Listed below are the density of states near the Fermi level and work function of 10 films with (101) faces, each computed at the r2SCAN level with VASP. The geometries used here were taken from earlier relaxations with PBE.

| crystal | crystal structure | film | DOS within 0.2 eV of the Fermi level (states/eV per atom) | work function (eV) |
|---|---|---|---|---|
| Ca3Cu2Cl2O4(101) | I4/mmm | 3.8 Å | 0.28 | 5.231 |
| NiRuSi4(101) | P4/mmm | 6.4 Å | 0.42 | 5.130 |
| YCo2B2(101) | I4/mmm | 6.6 Å | 0.41 | 4.871 |
| TiSb2(101) | I4/mcm | 4.4 Å | 0.92 | 4.597 |
| Ta2Co(101) | I4/mcm | 7.7 Å | 1.06 | 4.320 |
| LaCo2Ge2(101) | I4/mmm | 3.8 Å | 0.42 | 4.317 |
| SrCo2As2(101) | I4/mmm | 7.4 Å | 0.52 | 4.036 |
| RhPb2(101) | I4/mcm | 8.9 Å | 0.57 | 4.033 |
| PdPb2(101) | I4/mcm | 6.8 Å | 0.75 | 3.956 |
| Sc2Co(101) | I4/mcm | 8.4 Å | 1.08 | 3.464 |

Crystals with a larger work function generally had a lower density of states near the Fermi level, although the trend was not strict. An exception was TiSb2(101), whose work function of 4.597 eV exceeded the 4.036 eV of SrCo2As2(101), while its density of states near the Fermi level of 0.92 states/eV per atom was higher than the 0.52 states/eV per atom of SrCo2As2(101). With 4.320 eV and 4.317 eV, Ta2Co(101) and LaCo2Ge2(101) hardly differed in work function. Their density of states near the Fermi level, however, was 1.06 states/eV per atom and 0.42 states/eV per atom. With 5.231 eV, Ca3Cu2Cl2O4(101) showed the largest work function of all entries. At the other end, the work function of Sc2Co(101) was 3.464 eV.